**Table of refractive index and mean nearest-neighbour distance for crystals of space group P4_2/mnm**

Below are 9 crystals of space group P4_2/mnm with their refractive index and mean nearest-neighbour distance. All values were calculated with PBE using VASP 6.6.1.

```
crystal,long-wavelength refractive index,mean nearest-neighbour distance (Å)
SiO2,1.862,1.7752
Li3AgO3,2.285,1.9503
TiO2,2.815,1.9605
MgF2,1.404,2.0097
ZnF2,1.591,2.0667
HfO2,2.155,2.0954
ZrO2,2.256,2.1167
BeSe,2.398,2.2235
CdF2,1.596,2.2607
```

Mean nearest-neighbour distance ranges from 1.7752 Å for SiO2 to 2.2607 Å for CdF2. In this table, refractive index and mean nearest-neighbour distance show no clear relation. In the series TiO2 1.9605 Å, ZrO2 2.1167 Å, HfO2 2.0954 Å, the mean nearest-neighbour distance shows no steady trend down the group.